# Results for crystals of three elements: density, bulk modulus and elastic constant C33

Calculations with revPBE in GPAW 26.7.0 give the density, bulk modulus and elastic constant C33 for each of the 8 crystals of three elements in the table.

```
crystal  structure  density (g/cm³)  bulk modulus (GPa)  C33 (GPa)
GaBP2         P3m1             3.57                98.9     282.03
Mg4GeSn     P4/mmm             3.24                43.1      82.24
GaAlAs2       P3m1             4.23                61.6     134.30
InAlSb2      P-4m2             4.76                40.9      62.34
LiInTe2      P-4m2             4.47                23.2      30.15
GaAlP2        P3m1             3.07                77.4     165.09
Al2SbAs       P3m1             3.82                53.7     117.08
Al2SbAs      P-4m2             3.83                54.7      86.08
```

With 282.03 GPa, the elastic constant C33 of GaBP2 is the highest in the table. The elastic constant C33 of LiInTe2, 30.15 GPa, is the lowest. As a tendency, a higher bulk modulus goes with a higher elastic constant C33. A few crystals may depart from it. Compare Al2SbAs (P-4m2) with Al2SbAs (P3m1): the bulk modulus is higher for Al2SbAs (P-4m2) (54.7 GPa) than for Al2SbAs (P3m1) (53.7 GPa), while the elastic constant C33 of Al2SbAs (P-4m2) (86.08 GPa) is lower than that of Al2SbAs (P3m1) (117.08 GPa). This is an exception to the tendency. A mean elastic constant C33 of 193.81 GPa is found for the 3 crystals that contain gallium, against 75.58 GPa for the remaining ones.